Scope: 9 sheets that contain copper. Quantities: electron affinity and minimum direct gap. Method: HSE06, run in VASP 6.6.1. The crystal structures were relaxed beforehand with a different method, PBE+D3(BJ).

```
crystal	form	electron affinity (eV)	minimum direct gap (eV)
CuAuO4F2	2 layers	6.03	2.0
GaCuBr4	2 layers	4.66	1.7
Al2Cu2Bi2S3Cl8	single layer	4.64	2.3
CuTe2Cl	2 layers	4.40	1.5
Cu2WS4	4 layers	4.18	2.4
InCuTe2	single layer	3.40	1.8
CuCl	4 layers	3.05	3.8
CuI	4 layers	2.62	2.9
LiCuBr2	single layer	2.58	4.1
```

The extremes of minimum direct gap are 4.1 eV for LiCuBr2 and 1.5 eV for CuTe2Cl. Sorting by minimum direct gap shows a tendency: a larger minimum direct gap is usually paired with a smaller electron affinity. The tendency does not hold for CuAuO4F2 and CuTe2Cl. Although CuAuO4F2 has the larger minimum direct gap, 2.0 eV against 1.5 eV, its electron affinity of 6.03 eV is larger than the 4.40 eV of CuTe2Cl.